### A table of crystals of space group Pm with Debye temperature, formation energy and bulk modulus

This table lists 17 crystals of space group Pm. For each one it gives the Debye temperature, formation energy and bulk modulus. All values were calculated with PET-OMat-S in UPET.

| crystal | elastic Debye temperature (K) | formation energy (eV/atom) | bulk modulus (GPa) |
|---|---|---|---|
| Al4SeS3 | 309.6 | -0.780 | 31.09 |
| Mg4TeSe2S | 246.1 | -1.177 | 43.40 |
| SiGeSn3 | 246.4 | 0.089 | 43.71 |
| Mg3Zn2Cd3Se8 | 222.2 | -0.871 | 46.59 |
| Bi3Sb | 130.1 | 0.002 | 47.57 |
| Al6Sb5P | 298.4 | -0.194 | 52.16 |
| AlGaIn8As8P2 | 261.0 | -0.250 | 52.47 |
| Nb2Mo2Se5S | 282.0 | -0.666 | 59.27 |
| GaIn3N4 | 419.0 | -0.069 | 127.44 |
| Hf3Ni4Si | 255.7 | -0.495 | 154.36 |
| Ni3IrSi2Ge2 | 377.3 | -0.417 | 157.42 |
| Y2ScIn5N8 | 495.7 | -0.520 | 158.47 |
| TaNb2PdSi4 | 347.9 | -0.377 | 164.40 |
| HfTiNb2Si4 | 513.2 | -0.696 | 167.11 |
| Ni2PdIrSi4 | 432.8 | -0.533 | 169.81 |
| Ti3CoNi4Si4 | 494.7 | -0.707 | 172.29 |
| Zr5HfC2N4 | 611.0 | -1.565 | 233.02 |

Which crystal has the highest Debye temperature? That's Zr5HfC2N4, at 611.0 K. The lowest belongs to Bi3Sb, at 130.1 K. Put the Debye temperature next to the bulk modulus. Mostly, when one goes up, so does the other. The trend isn't perfect. Compare Al4SeS3 with Bi3Sb. Debye temperature: 309.6 K and 130.1 K. Bulk modulus: 31.09 GPa and 47.57 GPa. So Al4SeS3 has the higher Debye temperature, but its bulk modulus is lower.